Calculations with SIESTA at the LDA level have now been completed for 9 crystals of space group I-4m2 that contain oxygen, and the table gives their volume per atom and density. Only the mean atomic mass does not come from the calculations, since it follows directly from the formula.

| crystal | mean atomic mass (u) | volume per atom (Å³) | density (g/cm³) |
|---|---|---|---|
| Zr2SiGeO8 | 34.3 | 11.1 | 5.12 |
| ZrTiO4 | 33.8 | 12.5 | 4.49 |
| Sn2CO2 | 56.3 | 14.1 | 6.63 |
| HfTiO4 | 48.4 | 12.3 | 6.53 |
| Ti2SiGeO8 | 27.0 | 9.9 | 4.55 |
| GeSn2O2 | 68.4 | 19.0 | 5.96 |
| TiSnO4 | 38.4 | 12.6 | 5.07 |
| Hf2SiGeO8 | 48.8 | 10.9 | 7.44 |
| ZrHfSi2O8 | 37.8 | 10.5 | 5.96 |

The largest volume per atom in the table belongs to GeSn2O2, at 19.0 Å³, and the smallest to Ti2SiGeO8, at 9.9 Å³. Where the volume per atom is larger, the mean atomic mass is usually higher too. The trend does not hold for ZrTiO4 and Hf2SiGeO8. Although ZrTiO4 has the larger volume per atom (12.5 Å³ against 10.9 Å³), its mean atomic mass is lower: 33.8 u against 48.8 u. For the rest of the table the mean volume per atom is 11.2 Å³, whereas the 3 crystals that contain tin average 15.2 Å³. For Ti2SiGeO8 9.9 Å³, Zr2SiGeO8 11.1 Å³, Hf2SiGeO8 10.9 Å³, the volume per atom goes up at some steps and down at others as one element moves down its group.